### Data for crystals that contain oxygen: Fermi velocity and density of states near the Fermi level

Values of Fermi velocity and density of states near the Fermi level are given for 13 crystals that contain oxygen. They were obtained from r2SCAN calculations run in VASP. Unlike the other columns, the mean atomic mass requires no calculation beyond the formula.

```
crystal,structure,mean Fermi velocity (×10⁵ m/s),mean atomic mass (u),DOS within 0.2 eV of the Fermi level (states/eV per atom)
CaMnO2,P4/mmm,5.36,31.8,0.186
HgO,rock salt,3.02,108.3,0.375
AgHgO,P4/mmm,5.49,108.2,0.386
TiO,NiAs type,3.62,31.9,0.398
HgO,CsCl type,1.77,108.3,0.462
LiVO2,R-3m,2.90,22.5,0.516
LiNiO2,R-3m,1.81,24.4,0.527
VGaO2,R-3m,3.04,38.2,0.650
V2O,C222,1.97,39.3,0.792
LiO,rock salt,2.54,11.5,1.225
NaCaO2,P4/mmm,0.99,23.8,1.608
RbO2,I4/mmm,1.02,39.2,1.909
NaLiO2,P4/mmm,1.19,15.5,1.995
```

Extremes of Fermi velocity: maximum 5.49 ×10⁵ m/s (AgHgO), minimum 0.99 ×10⁵ m/s (NaCaO2). The table shows a broad inverse relation between density of states near the Fermi level and Fermi velocity: a higher density of states near the Fermi level usually accompanies a lower Fermi velocity. Counter to this, VGaO2 combines a higher density of states near the Fermi level than HgO (CsCl type) (0.650 states/eV per atom against 0.462 states/eV per atom) with a higher Fermi velocity (3.04 ×10⁵ m/s against 1.77 ×10⁵ m/s).